For 6 crystals that contain barium we calculated elastic constant C44 and transverse speed of sound with vdW-DF-cx, using SIESTA, and collected the results in the table.

| crystal | structure | C44 (GPa) | transverse speed of sound (km/s) |
|---|---|---|---|
| BaSrNb2O6 | Fm-3m | 77.75 | 3.94 |
| BaCaNb2O6 | Fm-3m | 67.95 | 3.98 |
| BaNb2PbO6 | Fm-3m | 52.39 | 3.10 |
| BaAlSiH | P3m1 | 44.37 | 3.25 |
| Ba3PbO | Pm-3m | 28.92 | 2.07 |
| Ba2CuO2F | R-3m | 14.77 | 1.61 |

- The transverse speed of sound ranges from 1.61 km/s for Ba2CuO2F up to 3.98 km/s for BaCaNb2O6.
- There is a tendency for the elastic constant C44 to be higher in crystals whose transverse speed of sound is higher.
- BaCaNb2O6 and BaSrNb2O6 go against this. The transverse speed of sound is 3.98 km/s for BaCaNb2O6 and 3.94 km/s for BaSrNb2O6, while the elastic constant C44 is 67.95 GPa for BaCaNb2O6 and 77.75 GPa for BaSrNb2O6, so BaCaNb2O6 has the lower elastic constant C44 despite its higher transverse speed of sound.
- The 3 crystals that contain niobium have a mean transverse speed of sound of 3.67 km/s. The others average 2.31 km/s.